The density and lattice parameter a of crystals with the cubic perovskite structure, calculated

The table gives density and lattice parameter a for 7 crystals with the cubic perovskite structure, calculated with PBEsol in VASP. The column of mean atomic mass needs no calculation, only the formula.

\begin{tabular}{lrrr}
\hline
crystal & density (g/cm³) & a (Å) & mean atomic mass (u) \\
\hline
KMgI3 & 3.88 & 5.7510 & 88.8 \\
CaAgI3 & 4.92 & 5.6293 & 105.7 \\
KCaCl3 & 2.05 & 5.3155 & 37.1 \\
BeTeSe3 & 4.25 & 5.2659 & 74.7 \\
RbPdCl3 & 4.24 & 4.8887 & 59.6 \\
MgTiS3 & 2.79 & 4.6467 & 33.7 \\
CsCaH3 & 3.11 & 4.5463 & 35.2 \\
\hline
\end{tabular}

As a rule, though with exceptions, a crystal with a larger lattice parameter a here also has a higher mean atomic mass. One exception: KMgI3 has a larger lattice parameter a than CaAgI3, 5.7510 Å against 5.6293 Å, but a lower mean atomic mass, 88.8 u against 105.7 u. At the top of the range in lattice parameter a stands KMgI3, with 5.7510 Å. At the bottom stands CsCaH3, with 4.5463 Å.